Calculated band gaps for crystals of space group R3c that contain sulfur

This table covers 6 crystals of space group R3c that contain sulfur. It gives their band gaps, calculated with PBE. The program was FLEUR. Structures: relaxed first with PBEsol, a separate method. The mass column needs no calculation. The formula fixes it.

| crystal | mean atomic mass (u) | band gap (eV) |
|---|---|---|
| AlGaS3 | 39 | 1.7 |
| AlInS3 | 48 | 1.7 |
| AlBiS3 | 66 | 1.4 |
| GaInS3 | 56 | 0.4 |
| Li3BiS3 | 47 | 2.6 |
| SiPbS3 | 66 | 1.4 |

The mean atomic mass and the band gap tend to move in opposite directions. A higher mean atomic mass usually comes with a smaller band gap. Not every pair fits. For AlBiS3 the mean atomic mass is 66 u and the band gap is 1.4 eV. For GaInS3 they are 56 u and 0.4 eV. The band gap of AlBiS3 is larger, although its mean atomic mass is higher. The band gap is largest for Li3BiS3, 2.6 eV, and smallest for GaInS3, 0.4 eV. PBE tends to underestimate band gaps compared with measurement.